Calculations with PBEsol in VASP have now been completed for 11 hydrogen vacancies, and the table presents the resulting maximum atomic spin moment, gap between filled and empty levels, outward shift of the neighbours and defect formation energy.

\begin{tabular}{lrrrrrr}
\hline
crystal & crystal structure & defect & max. spin moment of an atom (μB) & gap between filled and empty levels (eV) & mean outward shift of neighbours (Å) & defect formation energy (eV) \\
\hline
LiH & rock salt & H vacancy, cell of 53 atoms & 0.015 & 0.5 & 0.052 & 0.58 \\
KMgH3 & cubic perovskite & H vacancy, cell of 39 atoms & 0.034 & 0.2 & 0.009 & 1.38 \\
LiSrH3 & cubic perovskite & H vacancy, cell of 39 atoms & 0.040 & 0.0 & 0.019 & 1.35 \\
CaMg3H8 & Immm & H vacancy (next to 1 Ca, 1 H and 2 Mg), cell of 23 atoms & 0.071 & 0.0 & 0.047 & 1.29 \\
AlHO2 & Pmn2\_1 & H vacancy, cell of 31 atoms & 0.395 & 0.4 & 0.024 & 2.85 \\
NaHS & P2\_1/m & H vacancy, cell of 35 atoms & 0.405 & 0.1 & 0.005 & 1.65 \\
NaAs3H2O9 & P-1 & H vacancy (site 2 of 2), cell of 29 atoms & 0.407 & 0.1 & 0.007 & 3.40 \\
CsPH2O4 & P2\_1/m & H vacancy (1-fold site), cell of 31 atoms & 0.462 & 0.3 & 0.137 & 3.15 \\
Mg2FeH6 & Fm-3m & H vacancy, cell of 35 atoms & 0.490 & 0.2 & 0.004 & 1.49 \\
NaH2N & Fddd & H vacancy, cell of 31 atoms & 0.566 & 0.4 & 0.043 & 2.59 \\
Ba2H3NO6 & P-62m & H vacancy, cell of 23 atoms & 0.713 & 0.4 & 0.155 & 3.06 \\
\hline
\end{tabular}

The defect formation energy ranges from 0.58 eV for the H vacancy in LiH to 3.40 eV for the H vacancy in NaAs3H2O9. In general, the larger the maximum atomic spin moment, the higher the defect formation energy, with some exceptions.

One departure from the trend concerns the H vacancy in Mg2FeH6 and the H vacancy in AlHO2. With a maximum atomic spin moment of 0.490 μB, the H vacancy in Mg2FeH6 lies above the H vacancy in AlHO2 at 0.395 μB, but its defect formation energy, 1.49 eV, is lower than that of the H vacancy in AlHO2, 2.85 eV. For the 4 entries that contain oxygen, the mean defect formation energy amounts to 3.12 eV, as against 1.48 eV for the remainder. The defects are neutral, and their energies refer to atoms exchanged with the pure elements.